Calculated work function and net spin moment per atom for films with (100) faces

Here are 8 films with (100) faces with their work function and net spin moment per atom. The values were calculated with vdW-DF-C09, using SIESTA 5.4.2. Before these calculations, the structures were relaxed with PBEsol, which is a different method from the one used for the values here.

| crystal | crystal structure | film | work function (eV) | net moment per atom (μB) |
|---|---|---|---|---|
| Ni3Pd2Pt(100) | – | 13 Å, Pt at the surface | 5.4 | 0.544 |
| NiPd(100) | – | 13 Å, Pd at the surface | 5.1 | 0.545 |
| TaCrO4(100) | Cmmm | 12.9 Å | 5.0 | 0.479 |
| NiCu(100) | C2/m | 4.0 Å | 5.2 | 0.179 |
| Ni3AuPd2(100) | – | 13 Å, Au at the surface | 5.2 | 0.446 |
| Ni3CuPd2(100) | – | 13 Å, Cu at the surface | 4.8 | 0.430 |
| MnGaNi2(100) | I4/mmm | 7.5 Å | 4.3 | 1.028 |
| LaFeSi(100) | P4/nmm | 6.1 Å | 2.4 | 0.324 |

Knowing the net spin moment per atom of a crystal here tells you little about its work function. The net spin moment per atom is largest for MnGaNi2(100) (1.028 μB) and smallest for NiCu(100) (0.179 μB).